# Crystals with the Heusler structure: lattice parameter a and minimum optical phonon frequency

Below are the lattice parameter a and minimum optical phonon frequency of 8 crystals with the Heusler structure. All values come from SevenNet-l3i5 calculations run in SevenNet.

```
crystal  a (Å)  min. optical phonon at Γ (cm⁻¹)
MnCo2Si  5.632                           170.20
AlNiCu2  5.771                           169.15
Fe2CoNi  5.561                           157.12
Ni2PdSn  6.098                           132.43
CuPd2Ge  6.124                           103.02
Li2InPb  6.976                            60.55
Li2InSn  6.847                            49.56
Ni2OsSi  5.798                           −28.30
```

As a rule of thumb for this table, the larger the lattice parameter a, the lower the minimum optical phonon frequency, although the trend is not strict. For CuPd2Ge against Ni2OsSi it works the other way: the larger lattice parameter a belongs to CuPd2Ge (6.124 Å against 5.798 Å), but the minimum optical phonon frequency of CuPd2Ge is higher (103.02 cm⁻¹ against −28.30 cm⁻¹).

The lattice parameter a barely differs between AlNiCu2 (5.771 Å) and Ni2OsSi (5.798 Å), yet the minimum optical phonon frequency is 169.15 cm⁻¹ for the first and −28.30 cm⁻¹ for the second. The minimum optical phonon frequency is highest for MnCo2Si (170.20 cm⁻¹) and lowest for Ni2OsSi (−28.30 cm⁻¹). Keep in mind when reading the phonon table that a negative frequency is really an imaginary one, and it signals that this form of the structure is not stable.